What you see in the table are the volume per atom and density of 9 elemental crystals, calculated with PBE+D3 using VASP 6.6.1.

| crystal | structure | volume per atom (Å³) | density (g/cm³) |
|---|---|---|---|
| Zr | bcc | 21.66 | 7.0 |
| Te | P4/nmm | 36.61 | 5.8 |
| Sr | I4_1/amd | 52.71 | 2.8 |
| Tc | fcc | 13.73 | 11.7 |
| Al | fcc | 16.12 | 2.8 |
| Mg | hcp | 22.08 | 1.8 |
| Ge | diamond | 23.57 | 5.1 |
| C | P6_3/mmc | 5.66 | 3.5 |
| Te | R-3m | 31.99 | 6.6 |

The density spans from 1.8 g/cm³ for Mg up to 11.7 g/cm³ for Tc. The volume per atom and the density seem unrelated for these crystals, at least in any way the table makes clear. The rule to keep in mind is simple: density equals mean atomic mass over volume per atom. If the mass is in u and the volume in Å³, a factor of 1.6605 converts the result to g/cm³. For Zr and Mg the volume per atom is almost equal, 21.66 Å³ versus 22.08 Å³. The density is not: 7.0 g/cm³ versus 1.8 g/cm³.